# Computed band gaps for crystals of four elements

In a series of VASP 6.6.1 calculations with B3PW91, the band gaps were determined for 9 crystals of four elements, and the table summarizes the outcome. All calculations start from crystal structures that had been relaxed beforehand with r2SCAN. The mean atomic mass is included for comparison. It follows from the formula and is not an outcome of the calculations.

\begin{tabular}{lrr}
\hline
crystal & band gap (eV) & mean atomic mass (u) \\
\hline
Cs8TeSeS2 (C2/m) & 3.13 & 111.16 \\
Cu2ZnSnSe4 (I-4) & 1.02 & 78.38 \\
Cu2ZnSnSe4 (I-42m) & 0.88 & 78.38 \\
La4TeSO4 (Cmmm) & 3.70 & 77.93 \\
ZnInNO (Pmc2\_1) & 1.63 & 52.55 \\
Y2CuAgO4 (P-6m2) & 3.83 & 51.65 \\
Sr2SiGeN4 (I-4) & 5.08 & 41.50 \\
Sc2CuAgO4 (P-6m2) & 3.51 & 40.67 \\
Mg2SiGeN4 (I-4) & 5.19 & 25.67 \\
\hline
\end{tabular}

Of all the crystals listed, Mg2SiGeN4 shows the largest band gap (5.19 eV) and Cu2ZnSnSe4 (I-42m) the smallest (0.88 eV). On the whole, the mean atomic mass is lower where the band gap is larger, even if not every pair of crystals follows this pattern. Not all crystals follow the trend, as Y2CuAgO4 and Sc2CuAgO4 show. The band gap is larger for Y2CuAgO4 (3.83 eV versus 3.51 eV), but the mean atomic mass of Y2CuAgO4, 51.65 u, is higher than that of Sc2CuAgO4, 40.67 u. Averaged over the 3 crystals that contain zinc, the band gap comes to 1.18 eV, compared with 4.07 eV for the others.

The calculations leave open whether each crystal can be made in practice, and some of them exist only on paper.